For 7 crystals that contain iodine, we calculated the density, effective electron mass and mean nearest-neighbour distance with optB88-vdW, using SIESTA, and gathered the results in the table.

| crystal | structure | density (g/cm³) | electron mass (mₑ) | mean nearest-neighbour distance (Å) |
|---|---|---|---|---|
| YTaIBr7 | P1 | 4.793 | 1.5 | 2.586 |
| AuTeI | P2_1/c | 7.435 | 0.8 | 2.757 |
| Sc2Te2ICl | P3m1 | 4.534 | 0.9 | 2.831 |
| InTeI | P2_1/c | 5.518 | 1.4 | 2.945 |
| Bi2Te2ICl | P3m1 | 6.332 | 0.2 | 3.103 |
| PbICl | Pnma | 6.728 | 0.4 | 3.127 |
| SnPb3I8 | P3m1 | 5.706 | 0.4 | 3.270 |

Crystals with a larger mean nearest-neighbour distance tend to have a smaller effective electron mass, though not in every case. Not every crystal fits. InTeI has a mean nearest-neighbour distance of 2.945 Å and AuTeI one of 2.757 Å, so the mean nearest-neighbour distance of InTeI is larger. Yet the effective electron mass of InTeI is larger: 1.4 mₑ against 0.8 mₑ. The 3 crystals that contain chlorine have a mean effective electron mass of 0.5 mₑ, compared with 1.0 mₑ for the rest. YTaIBr7 has the largest effective electron mass in the table, at 1.5 mₑ, and Bi2Te2ICl the smallest, at 0.2 mₑ.